The density of states near the Fermi level and defect formation energy of 10 point defects in crystals that contain phosphorus were calculated with PBE in VASP and are listed below.

```
crystal,crystal structure,defect,DOS within 0.4 eV of the Fermi level (states/eV per atom),defect formation energy (eV)
CaAg2P2,I4/mmm,"Ca-on-Ag antisite, cell of 25 atoms",0.35,-0.803
BaCaGa4P4,P-3m1,"Ca interstitial, cell of 31 atoms",0.19,0.070
In6Sb2As3P,P3m1,"As-on-In antisite (site 1 of 6), cell of 36 atoms",0.49,0.325
SnP3,R-3m,"Sn-on-P antisite, cell of 32 atoms",0.22,0.556
ZnGeAsP,R3m,"Zn interstitial, cell of 29 atoms",0.25,0.650
Nb2AsP,Cm,"As-on-P antisite (site 1 of 3), cell of 36 atoms",0.29,0.715
GaInSbP,R3m,"In vacancy, cell of 27 atoms",0.23,0.728
Ga4In2Sb5P,Pm,"P-on-Ga antisite (site 4 of 4), cell of 24 atoms",0.16,1.610
TaNb3P4,Pm,"Ta vacancy, cell of 31 atoms",0.61,2.112
MoP,Amm2,"P interstitial, +2% biaxial strain in the (10-10) plane, cell of 33 atoms",0.46,4.330
```

In this table, density of states near the Fermi level and defect formation energy show no clear relation. The P interstitial in MoP has the highest defect formation energy in the table, 4.330 eV, and the Ca-on-Ag antisite in CaAg2P2 the lowest, −0.803 eV. The energies below are for neutral defects, with the pure elements as the source and sink of exchanged atoms.